This brief covers 7 crystals that contain oxygen. Their maximum atomic spin moment and minimum direct gap, as listed in the table, were calculated with PBE in GPAW.

| crystal | structure | max. spin moment of an atom (μB) | minimum direct gap (eV) |
|---|---|---|---|
| V2Cu2O7 | C2/m | 0.504 | 0.806 |
| Nb2Cu2O7 | C2/m | 0.563 | 0.981 |
| ZrCoO3 | R3c | 2.404 | 0.415 |
| MgCr2O4 | I4_1/amd | 2.631 | 1.519 |
| Na3LiFe4O8 | P1 | 3.480 | 1.444 |
| YFeO3 | R-3c | 3.726 | 0.654 |
| Fe2SnPbO6 | R3 | 3.734 | 0.568 |

In terms of maximum atomic spin moment, Fe2SnPbO6 (3.734 μB) and V2Cu2O7 (0.504 μB) mark the two ends of the range. Comparing maximum atomic spin moment with minimum direct gap across the table reveals no clear trend. A mean maximum atomic spin moment of 3.647 μB is found for the 3 entries that contain iron, as against 1.525 μB for the others.